# Minimum direct gaps of crystals that contain germanium

The table below lists the minimum direct gaps of 13 crystals that contain germanium, calculated with revPBE in Quantum ESPRESSO 7.5. We did not relax the structures again. They had been relaxed earlier with PBE. The mean atomic mass in the table was taken from the formula, not calculated.

\begin{tabular}{lrrr}
\hline
crystal & structure & mean atomic mass (u) & minimum direct gap (eV) \\
\hline
Si2GeN4 & Pm & 26.4 & 3.7 \\
SiGeO4 & C2 & 27.5 & 4.2 \\
Si3Ge3N8 & P-6 & 29.6 & 3.1 \\
Ga2SiGeO7 & Cm & 32.0 & 2.6 \\
Y2SiGeO7 & Cm & 35.5 & 4.6 \\
La2SiGeO7 & Cm & 44.6 & 4.5 \\
Na2In2GeS6 & Cc & 49.1 & 2.4 \\
SiGe & P3m1 & 50.4 & 0.8 \\
Si4GeSn & P3m1 & 50.6 & 0.3 \\
K4Na4SiGe3As8 & C2 & 54.7 & 0.8 \\
SiGe2 & I-4m2 & 57.8 & 0.6 \\
Ru4Si3Ge & R3 & 70.1 & 0.3 \\
CsGeBr3 & R3m & 89.1 & 1.5 \\
\hline
\end{tabular}

On the whole, the mean atomic mass tended to be lower where the minimum direct gap was larger. CsGeBr3 and Si4GeSn went against the tendency. The minimum direct gap was larger for CsGeBr3 (1.5 eV) than for Si4GeSn (0.3 eV), while the mean atomic mass of CsGeBr3 (89.1 u) was higher than that of Si4GeSn (50.6 u).